Each of the 16 point defects in crystals that contain phosphorus below is given with its defect formation energy and outward shift of the neighbours. These were calculated with PET-OMat-S in UPET 0.3.1.

| crystal | crystal structure | defect | defect formation energy (eV) | mean outward shift of neighbours (Å) |
|---|---|---|---|---|
| Al3PN2 | P3m1 | Al vacancy (site 3 of 6), cell of 35 atoms | 5.14 | 0.4 |
| Al2Ga3P5 | R3m | Al vacancy (site 2 of 2), cell of 29 atoms | 4.83 | -0.1 |
| Nb2AsP | Imm2 | P vacancy, cell of 35 atoms | 4.11 | 0.0 |
| Al5SbAs2P2 | Imm2 | P vacancy (site 2 of 2), cell of 29 atoms | 4.02 | -0.1 |
| SrPt3P | P4/nmm | Sr vacancy, cell of 29 atoms | 3.71 | 0.0 |
| Al6P5N | P31m | P vacancy (site 1 of 2), cell of 35 atoms | 3.23 | -0.1 |
| Al2GaAs2P | P3m1 | As vacancy (next to 1 Al and 3 Ga), cell of 23 atoms | 3.04 | -0.1 |
| AlInSbP | P3m1 | Al vacancy, cell of 35 atoms | 2.76 | -0.3 |
| AlGaIn2P4 | P3m1 | Al-on-P antisite (next to 1 Al and 3 In), cell of 32 atoms | 2.76 | 0.1 |
| Ga2InP3 | I-4m2 | P-on-Ga antisite, cell of 30 atoms | 2.52 | 0.0 |
| WMoAsP3 | Cm | P vacancy (next to 1 P), cell of 35 atoms | 2.38 | -0.2 |
| In4As3P | R3m | As vacancy (site 3 of 3), cell of 31 atoms | 2.14 | -0.1 |
| In5Sb2AsP2 | R3m | P vacancy (site 2 of 2), cell of 29 atoms | 2.03 | 0.0 |
| GaIn3AsP3 | R3m | P-on-Ga antisite, cell of 32 atoms | 1.96 | 0.0 |
| LiFeP | P4/nmm | Fe vacancy, cell of 23 atoms | 1.56 | -0.1 |
| Al2In3As4P | R3m | P-on-As antisite (next to 4 In), cell of 30 atoms | -0.07 | -0.1 |

Knowing the outward shift of the neighbours of a crystal here says little about its defect formation energy. Of these crystals, the Al vacancy in Al3PN2 has the highest defect formation energy, at 5.14 eV. The P-on-As antisite in Al2In3As4P has the lowest defect formation energy, at -0.07 eV.

All defects here are neutral. The energies refer to exchange of atoms with the pure elements.